Calculated with PBE+D3(BJ) in GPAW 26.7.0, the Young's modulus, elastic constant C13 and formation energy of 8 crystals that contain chlorine are collected in the table below.

| crystal | Young's modulus (GPa) | C13 (GPa) | formation energy (eV/atom) |
|---|---|---|---|
| TiPbCl6 (R3) | 15.31 | 7 | −1.5159 |
| NiICl (R3m) | 38.12 | 10 | −0.5235 |
| BaCl2 (P-62m) | 40.28 | 25 | −2.7519 |
| YScCl6 (R3) | 18.76 | 4 | −2.3626 |
| Sb2I3Cl3 (P31m) | 15.56 | 3 | −0.8080 |
| Mg2PCl (R3m) | 31.25 | 20 | −0.8700 |
| CdCl2 (R-3m) | 26.96 | 11 | −1.2083 |
| HfCdCl6 (R3) | 17.64 | 4 | −1.6778 |

Taken over the whole table, a higher Young's modulus is mostly found together with a higher elastic constant C13. With an elastic constant C13 of 7 GPa, TiPbCl6 exceeds YScCl6 (4 GPa) in this respect, yet the Young's modulus of TiPbCl6, 15.31 GPa, is lower than that of YScCl6, 18.76 GPa. The highest elastic constant C13 in the table belongs to BaCl2 (25 GPa), the lowest to Sb2I3Cl3 (3 GPa).